The following table presents the maximum atomic spin moments of 9 crystals of space group Pmmm, as calculated with PBEsol using VASP. The calculations rest on crystal structures obtained beforehand by relaxation with PBE. The mean atomic mass requires no calculation of the crystal, since it is fixed by the chemical formula.

```
crystal	max. spin moment of an atom (μB)	mean atomic mass (u)
MnFePt2	3.53	125.24
MnFeNi5Pt	3.40	74.92
FeCoNi2Pd2Pt2	3.16	104.40
MnFeCo5Pt	3.02	75.07
FeCoNiPt	2.91	92.14
VMn3O8	2.64	28.65
NbV2WO8	1.71	42.22
NbV2MoO8	1.54	34.89
VCr3C4	1.03	31.87
```

As a rule, though with some deviations, the crystals whose maximum atomic spin moment is larger are also those whose mean atomic mass is higher. A counterexample is provided by MnFeNi5Pt and FeCoNiPt. With a maximum atomic spin moment of 3.40 μB, MnFeNi5Pt exceeds the 2.91 μB of FeCoNiPt in this respect, yet its mean atomic mass is lower: 74.92 u, as opposed to 92.14 u for FeCoNiPt. The values of the maximum atomic spin moment span the interval between 1.03 μB, found for VCr3C4, and 3.53 μB, found for MnFePt2. A comparison of averages gives a mean maximum atomic spin moment of 3.20 μB for the 5 crystals that contain iron, against 1.73 μB for all other entries.